# Computed effective hole mass, maximum atomic spin moment and effective electron mass of selected crystals that contain strontium

Using r2SCAN in the unnamed plane-wave code, I worked out the effective hole mass, maximum atomic spin moment and effective electron mass for 6 crystals that contain strontium, and these calculated values make up the table below.

| crystal | structure | hole mass (mₑ) | max. spin moment of an atom (μB) | electron mass (mₑ) |
|---|---|---|---|---|
| Sr2LaRuO6 | R-3 | 3.75 | 1.645 | 0.9 |
| SrMnTeO6 | P312 | 2.81 | 2.636 | 1.0 |
| Sr3VO4 | Pm-3m | 3.85 | 2.493 | 1.6 |
| SrMnWO6 | P312 | 1.87 | 2.645 | 2.9 |
| SrMnSeO6 | P312 | 2.56 | 2.591 | 0.9 |
| SrMnSO6 | P312 | 2.26 | 2.594 | 1.3 |

There is a general tendency for the effective hole mass to be smaller where the maximum atomic spin moment is larger. SrMnTeO6 and SrMnSeO6 are a case where the tendency fails, since SrMnTeO6 has the larger maximum atomic spin moment (2.636 μB compared with 2.591 μB) but an effective hole mass that is larger (2.81 mₑ compared with 2.56 mₑ). Of the crystals in the table, SrMnWO6 has the largest maximum atomic spin moment (2.645 μB) and Sr2LaRuO6 has the smallest maximum atomic spin moment (1.645 μB).